## Table of bulk modulus and elastic constant C11 for crystals of three elements

This section reports the bulk modulus and elastic constant C11 of 10 crystals of three elements. The values were calculated with UPET, using PET-OMat-S.

| crystal | bulk modulus (GPa) | C11 (GPa) |
|---|---|---|
| TaCrN2 (P-6) | 274.6 | 394.77 |
| Hf2NCl (P-6m2) | 124.7 | 310.30 |
| TiNbAl2 (P4/mmm) | 124.2 | 246.09 |
| TaAlPt (half-Heusler) | 164.7 | 242.02 |
| Ti5Al10Co (P4mm) | 110.6 | 180.72 |
| NbAl10Co (R-3) | 100.8 | 158.95 |
| Ga2In3P5 (R3m) | 63.6 | 115.08 |
| HfSeS (R3m) | 44.2 | 86.04 |
| Li5BrCl4 (R-3m) | 29.8 | 58.61 |
| Ga2FeSe4 (I-42m) | 36.8 | 55.06 |

Of the crystals listed, TaCrN2 has the highest elastic constant C11, 394.77 GPa, and Ga2FeSe4 has the lowest elastic constant C11, 55.06 GPa. In general, the elastic constant C11 is higher where the bulk modulus is higher. This does not hold for TaAlPt compared with Hf2NCl. With a higher bulk modulus, 164.7 GPa versus 124.7 GPa, TaAlPt nonetheless has a lower elastic constant C11, 242.02 GPa versus 310.30 GPa.